### Results for films with (010) faces: surface energy, mean nearest-neighbour distance and work function

The table below lists the surface energy, mean nearest-neighbour distance and work function of 14 films with (010) faces, calculated with PBEsol in GPAW.

```
crystal        crystal structure    film  surface energy (J/m²)  mean nearest-neighbour distance (Å)  work function (eV)
YAlGe(010)                  Cmcm   5.2 Å                  1.361                                2.848                3.04
HfMoAs4(010)                  Cm   5.0 Å                  1.672                                2.536                4.26
CuPdSn2(010)                Pnnm  14.1 Å                  1.099                                2.628                4.33
MoSiGe(010)                 Fdd2   6.6 Å                  1.802                                2.526                4.35
CoNiSiGe(010)             Pmc2_1  17.5 Å                  2.249                                2.274                4.39
Nb2AsP(010)                 Imm2   5.1 Å                  2.799                                2.497                4.46
Al5InN6(010)                C2/m   4.4 Å                  3.650                                2.028                4.46
ZrP2(010)                   Pnma   3.5 Å                  1.325                                2.333                4.47
CuAuSn2(010)                Imm2  15.7 Å                  1.182                                2.635                4.53
NiPdGe2(010)              Pmn2_1   5.6 Å                  1.581                                2.386                4.56
Ag2PdSn(010)              P2_1/m   9.4 Å                  0.944                                2.759                4.64
AgAu(010)                   Pmmn   8.1 Å                  1.145                                2.842                4.66
CrCdTe2(010)                 R3m   8.9 Å                  0.217                                2.681                4.67
Pt3Se4S2(010)               C2/m  16.7 Å                  1.220                                2.409                5.19
```

For most pairs of crystals, the one with the larger mean nearest-neighbour distance has the lower surface energy. The comparison of YAlGe(010) with CuPdSn2(010) departs from the trend: the mean nearest-neighbour distance is 2.848 Å for YAlGe(010) and 2.628 Å for CuPdSn2(010), but the surface energy is 1.361 J/m² and 1.099 J/m², so YAlGe(010) has the higher value. Likewise, MoSiGe(010) has a larger mean nearest-neighbour distance than ZrP2(010) (2.526 Å versus 2.333 Å), while its surface energy is higher, at 1.802 J/m² against 1.325 J/m². With 2.848 Å, the mean nearest-neighbour distance of YAlGe(010) is the largest in the table. That of Al5InN6(010), 2.028 Å, is the smallest.